For 7 crystals that contain hafnium I computed the band gaps using WC as implemented in PySCF. The values are collected below. The crystal structures were relaxed beforehand with r2SCAN, not with the method used here. I did not calculate the mean atomic mass. It comes from the chemical formula alone. As a rule, band gaps from WC fall short of the measured ones.

```
crystal  structure  band gap (eV)  mean atomic mass (u)
ZrHfN2      P4/mmm          0.000                 74.43
Zr3HfN4      Pm-3m          0.000                 63.52
Hf2SiN4      P-3m1          0.000                 63.01
Hf2CN4       P-3m1          2.512                 60.72
HfSiO4    I4_1/amd          5.341                 45.10
HfSiO4        Cmmm          1.741                 45.10
HfSi5N8         Pm          2.851                 30.78
```

Crystals with a higher mean atomic mass mostly have a smaller band gap, though not without exceptions. Hf2CN4 does not fit this: its mean atomic mass is higher than that of HfSiO4 (Cmmm) (60.72 u against 45.10 u), yet its band gap is larger (2.512 eV against 1.741 eV).